We ran PBEsol calculations in Quantum ESPRESSO on 8 crystals of space group P4/nmm and collected their volume per atom and density of states near the Fermi level in the table below.

| crystal | volume per atom (Å³) | DOS within 0.2 eV of the Fermi level (states/eV per atom) |
|---|---|---|
| SrSnP | 27.6 | 0.265 |
| CaTi2Pb2 | 25.1 | 1.690 |
| SrAg2As2 | 21.5 | 0.291 |
| SrPt2As2 | 19.6 | 0.565 |
| NaFeAs | 17.1 | 0.510 |
| HfGeS | 16.9 | 0.151 |
| TaPtGe | 16.7 | 0.662 |
| ZrGa2Cu | 16.1 | 0.371 |

No crystal in the table has a density of states near the Fermi level above that of CaTi2Pb2 (1.690 states/eV per atom) or below that of HfGeS (0.151 states/eV per atom). Plotting the volume per atom against the density of states near the Fermi level for this set gives no clear pattern.